## Table of ionisation energy, electron affinity and band gap for films with (11-20) faces

This table contains 12 films with (11-20) faces. For each, the ionisation energy, electron affinity and band gap were calculated with HSEsol in the unnamed code. The geometries had been relaxed with PBE before the present calculations.

| crystal | crystal structure | film | ionisation energy (eV) | electron affinity (eV) | band gap (eV) |
|---|---|---|---|---|---|
| CsKPtBr3Cl3(11-20) | R3m | 7.5 Å | 7.5 | 4.48 | 3.02 |
| ZnAlInO4(11-20) | R3m | 4.9 Å | 6.7 | 4.05 | 2.63 |
| GaInAs2(11-20) | R3m | 4.2 Å | 5.7 | 3.48 | 2.17 |
| CdHgTeSe(11-20) | P3m1 | 6.8 Å | 5.9 | 3.93 | 2.02 |
| CoAgO2(11-20) | P6_3/mmc | 7.2 Å | 5.9 | 4.05 | 1.89 |
| Ga3SbAs2(11-20) | P3m1 | 4.2 Å | 5.5 | 3.68 | 1.87 |
| AlIn4Sb3As2(11-20) | R3m | 4.5 Å | 5.4 | 3.58 | 1.84 |
| Si3Sn(11-20) | R3m | 10.2 Å, H-capped | 5.0 | 3.42 | 1.54 |
| AlInCu2O4(11-20) | P-3m1 | 4.7 Å | 5.3 | 3.84 | 1.47 |
| SnPb4Te2Se3(11-20) | R3m | 8.9 Å | 5.1 | 3.66 | 1.43 |
| Li5Ga5Te8Se2(11-20) | – | 11 Å, Se at the surface | 5.8 | 4.34 | 1.43 |
| AlGa2In2As5(11-20) | R3m | 6.3 Å | 5.5 | 4.53 | 0.95 |

As a tendency, the crystals with the higher ionisation energies also have the larger band gaps. Compared with Si3Sn(11-20), AlGa2In2As5(11-20) has a higher ionisation energy (5.5 eV against 5.0 eV) but a band gap that is smaller (0.95 eV against 1.54 eV). This pair runs against the tendency. Likewise, Li5Ga5Te8Se2(11-20) has a higher ionisation energy than AlIn4Sb3As2(11-20) (5.8 eV against 5.4 eV) and still shows a smaller band gap (1.43 eV against 1.84 eV).